We start with a table of 10 crystals that contain sulfur. Its columns show the elastic constant C13, Debye temperature, mean nearest-neighbour distance and elastic constant C44, each calculated with UPET at the PET-MAD-S 1.6 level.

| crystal | C13 (GPa) | elastic Debye temperature (K) | mean nearest-neighbour distance (Å) | C44 (GPa) |
|---|---|---|---|---|
| Zr2SN2 (P6_3/mmc) | 90 | 439.25 | 2.276 | 52.31 |
| WS3 (P6/mmm) | 35 | 336.57 | 2.331 | 18.08 |
| Y3GaCdS7 (P6_3) | 39 | 332.18 | 2.512 | 37.72 |
| TiSn3S8 (R-3m) | 23 | 308.56 | 2.510 | 26.41 |
| Mg2TeS (P3m1) | 30 | 253.97 | 2.559 | 14.22 |
| Mg2Cu4Se3S3 (P3m1) | 48 | 249.30 | 2.331 | 11.48 |
| Pb3SeS2 (P-3m1) | 43 | 200.76 | 3.009 | 40.21 |
| Hg4TeSeS2 (P3m1) | 33 | 148.19 | 2.618 | 11.60 |
| Hg5Se4S (R3m) | 34 | 139.17 | 2.650 | 10.91 |
| Rb2SI3Br3 (R3m) | 7 | 130.48 | 2.888 | 6.24 |

The elastic constant C44 and the Debye temperature tend to rise together in this table, although not without exception. Compared with WS3, Pb3SeS2 has the higher elastic constant C44 (40.21 GPa against 18.08 GPa), yet its Debye temperature of 200.76 K is lower than the 336.57 K of WS3. The elastic constant C44 ranges from 6.24 GPa for Rb2SI3Br3 up to 52.31 GPa for Zr2SN2.